We consider 9 films with (100) faces. Their electron affinity, ionisation energy and band gap were calculated at the HSEsol level with VASP and are listed in the table. The geometries were taken from a preceding relaxation with PBE.

| crystal | crystal structure | film | electron affinity (eV) | ionisation energy (eV) | band gap (eV) |
|---|---|---|---|---|---|
| AlB2N3(100) | Imm2 | 5.5 Å | 2.8 | 6.71 | 3.941 |
| AlGa2As3(100) | I-4m2 | 8.1 Å | 3.8 | 5.60 | 1.754 |
| HfO2(100) | P4_2/nmc | 9.0 Å | 1.6 | 6.13 | 4.511 |
| Si2Ge3Sn(100) | I-4m2 | 4.1 Å, H-capped | 3.1 | 5.18 | 2.098 |
| InTe(100) | I4/mcm | 12.9 Å | 4.6 | 5.35 | 0.705 |
| TiBrCl(100) | P4/nmm | 11.5 Å | 3.1 | 5.88 | 2.817 |
| Al2O3(100) | C2/m | 17.4 Å | 2.3 | 8.21 | 5.950 |
| Al2SbAs(100) | P-4m2 | 14.8 Å | 4.2 | 5.38 | 1.145 |
| RbCuTe(100) | P4/nmm | 11.8 Å | 2.1 | 3.52 | 1.426 |

In general, the electron affinity is smaller where the band gap is larger, with some exceptions. An example that departs from the trend is TiBrCl(100). Its band gap of 2.817 eV lies above the 1.426 eV of RbCuTe(100), yet its electron affinity is larger: 3.1 eV against 2.1 eV. The electron affinity ranges from 1.6 eV for HfO2(100) to 4.6 eV for InTe(100).